Here are the mean nearest-neighbour distance and work function I got for 10 films that contain gold. All values were calculated in GPAW 26.7.0 with PBEsol.

```
crystal          crystal structure                     film  mean nearest-neighbour distance (Å)  work function (eV)
AgAu(010)                     Pmmn                   12.1 Å                                2.848                4.71
CuAuSn2(010)                  Pnnm                    7.3 Å                                2.645                4.27
Au3Pd2(100)                   C2/m                    8.1 Å                                2.754                5.14
AgAu2Pd3(11-20)                  –   8 Å, Ag at the surface                                2.703                4.72
AuSe(010)                        –   8 Å, Au at the surface                                2.488                5.00
AuPd(110)                   P4/mmm                   10.0 Å                                2.796                5.46
Ti2Cu5Au3(110)                   –  10 Å, Ti at the surface                                2.615                4.05
NiAu3(111)              Cu3Au type                    4.6 Å                                2.658                5.44
InCu2Au2Sn(001)                  –  13 Å, In at the surface                                2.693                4.37
MgAu(110)                CsCl type                    4.6 Å                                2.779                3.95
```

AgAu(010) had the largest mean nearest-neighbour distance in the table (2.848 Å), and AuSe(010) had the smallest mean nearest-neighbour distance (2.488 Å). Plotting the mean nearest-neighbour distance against the work function for these crystals gave no clear pattern.